### Change in volume per atom and substitution energy of point defects in crystals that contain zirconium

Below are 14 point defects in crystals that contain zirconium. For each one the table gives the change in volume per atom and substitution energy, as calculated with r2SCAN in VASP 6.6.1.

| crystal | crystal structure | defect | change in volume (%) | substitution energy (eV) |
|---|---|---|---|---|
| ZrAg5Sn2 | Pmm2 | Cd-doped, cell of 32 atoms | -1.066 | 0.2 |
| ZrTa4C5 | R-3m | Nb-doped, cell of 40 atoms | -0.697 | 1.0 |
| Zr3N2 | R-3c | O-doped, cell of 30 atoms | -0.064 | -2.0 |
| Zr2CS | P6_3/mmc | B-doped, cell of 32 atoms | 0.735 | 0.6 |
| ZrMo2 | cubic Laves | Y-doped, cell of 24 atoms | 0.879 | 0.9 |
| ZrTi2C3 | P-3m1 | B-doped, cell of 24 atoms | 0.914 | 1.4 |
| ZrC | rock salt | Bi-doped, cell of 32 atoms | 1.784 | 7.8 |
| ZrNiP2 | P4/nmm | Sb-doped, cell of 32 atoms | 2.321 | 1.6 |
| ZrSiS | P4/nmm | Sb-doped, cell of 24 atoms | 2.429 | 1.3 |
| ZrRuP | P-62m | Sb-doped, cell of 27 atoms | 2.829 | 2.2 |
| ZrSiC2 | R3m | In-doped, cell of 28 atoms | 2.950 | 1.7 |
| Zr4CN3 | P2/m | Cl-doped, cell of 32 atoms | 3.046 | 3.0 |
| ZrTi3O8 | Pm | Nb-doped, cell of 24 atoms | 3.175 | 1.8 |
| ZrHf2SnO8 | Pmmm | La-doped, cell of 24 atoms | 4.810 | 4.5 |

Of all entries, Bi-doped ZrC has the highest substitution energy at 7.8 eV, and O-doped Zr3N2 has the lowest substitution energy at -2.0 eV. There is a general tendency for the substitution energy to be higher in crystals whose change in volume per atom is larger.

Counterexample: In-doped ZrSiC2, change in volume per atom 2.950 %, substitution energy 1.7 eV, against Bi-doped ZrC, change in volume per atom 1.784 %, substitution energy 7.8 eV. The change in volume per atom is larger for In-doped ZrSiC2, the substitution energy lower. B-doped Zr2CS and Nb-doped ZrTa4C5 are another exception: B-doped Zr2CS has the larger change in volume per atom (0.735 % against -0.697 %), yet its substitution energy is lower (0.6 eV against 1.0 eV). For the defects, charge is zero, and energies are for exchanging atoms with the pure elements.